**Density and lattice parameter c in crystals of space group R3 that contain oxygen**

The table holds the density and lattice parameter c of 18 crystals of space group R3 that contain oxygen. All values are my own calculations with PET-MAD-S 1.6, run in UPET.

| crystal | density (g/cm³) | c (Å) |
|---|---|---|
| NaV2HO6 | 3.42 | 16.23 |
| V2AgHO6 | 4.75 | 16.15 |
| AlGa2InO6 | 6.25 | 13.58 |
| Ti2ZnGeO6 | 4.96 | 14.60 |
| MgCdGeSnO6 | 6.46 | 13.77 |
| TaNbAg2O6 | 8.04 | 13.83 |
| Na2TaVO6 | 5.57 | 13.39 |
| Zn2GeSnO6 | 6.54 | 13.88 |
| YGaIn2O6 | 6.58 | 14.34 |
| LuGa2InO6 | 7.71 | 14.26 |
| ScAl2GaO6 | 4.64 | 13.27 |
| Mg2TiSiO6 | 3.88 | 13.57 |
| NaLiVBiO6 | 5.41 | 14.79 |
| Y2GaInO6 | 5.95 | 14.59 |
| NaLiTaNbO6 | 5.86 | 13.82 |
| Mg2VBO6 | 3.61 | 14.27 |
| MgCdW2O6 | 8.86 | 16.00 |
| ScGa2InO6 | 6.07 | 13.79 |

Of all entries, NaV2HO6 comes out with the largest lattice parameter c (16.23 Å), while ScAl2GaO6 has the smallest (13.27 Å). There is no clear tendency linking the lattice parameter c to the density among these crystals. Averaged over the 5 crystals that contain vanadium, the lattice parameter c is 14.97 Å. For the rest it is 14.10 Å.